# Crystals of space group Cmmm that contain molybdenum: Young's modulus, Fermi velocity, Poisson's ratio and transverse speed of sound

All entries are calculated values: the Young's modulus, Fermi velocity, Poisson's ratio and transverse speed of sound of 9 crystals of space group Cmmm that contain molybdenum, computed with PBEsol using Quantum ESPRESSO 7.5.

```
crystal  Young's modulus (GPa)  mean Fermi velocity (×10⁵ m/s)  Poisson's ratio  transverse speed of sound (km/s)
NbMo3                    290.1                             7.1           0.3108                               3.3
TiMo3                    253.6                             4.5           0.3169                               3.3
VMo                      224.8                             5.4           0.3450                               3.1
NbWMo2                   305.0                             7.5           0.3073                               3.1
TaMo3                    297.9                             7.1           0.3110                               3.0
TiNbMo2                  183.2                             4.1           0.3540                               2.8
TaCo2Mo                  236.1                             4.0           0.3512                               2.6
TaNbMo2                  218.5                             6.3           0.3459                               2.6
TaMo                     230.7                             6.9           0.3432                               2.5
```

Among these crystals, NbWMo2 has the highest Fermi velocity (7.5 ×10⁵ m/s) and TaCo2Mo the lowest Fermi velocity (4.0 ×10⁵ m/s). Fermi velocity and Poisson's ratio are negatively correlated in this set: crystals whose Fermi velocity is higher mostly have a lower Poisson's ratio. This does not apply to every pair. TaNbMo2 has a higher Fermi velocity than TiMo3 (6.3 ×10⁵ m/s and 4.5 ×10⁵ m/s) and nevertheless a higher Poisson's ratio (0.3459 and 0.3169).